## Computed net spin moment per atom, volume per atom, lattice parameter c and formation energy, crystals of space group Pnnm that contain tin

For each of 7 crystals of space group Pnnm that contain tin, the net spin moment per atom, volume per atom, lattice parameter c and formation energy were calculated with PBE+U using VASP 6.6.1 and are given in the table below.

\begin{tabular}{lrrrr}
\hline
crystal & net moment per atom (μB) & volume per atom (Å³) & c (Å) & formation energy (eV/atom) \\
\hline
SrEu2Cd8Sn3 & 0.0 & 27.32 & 4.859 & -0.34 \\
EuFe4Sn2 & 0.3 & 18.53 & 4.179 & 0.02 \\
Sr2EuAu8Sn3 & 0.5 & 23.88 & 4.753 & -0.56 \\
Sr2GdAu8Sn3 & 0.5 & 23.60 & 4.769 & -0.54 \\
Eu3Ag8Sn3 & 1.5 & 24.07 & 4.796 & -0.32 \\
Gd3Pt8Sn3 & 1.5 & 20.25 & 4.538 & -0.82 \\
Li2Gd3Au7Sn2 & 1.6 & 21.26 & 4.554 & -0.58 \\
\hline
\end{tabular}

The lattice parameter c is largest for SrEu2Cd8Sn3, at 4.859 Å, and smallest for EuFe4Sn2, at 4.179 Å. Most crystals with a larger lattice parameter c also show a larger volume per atom. The tendency does not hold for Sr2GdAu8Sn3 and Sr2EuAu8Sn3. Although Sr2GdAu8Sn3 has the larger lattice parameter c, 4.769 Å against 4.753 Å, its volume per atom of 23.60 Å³ is smaller than the 23.88 Å³ of Sr2EuAu8Sn3.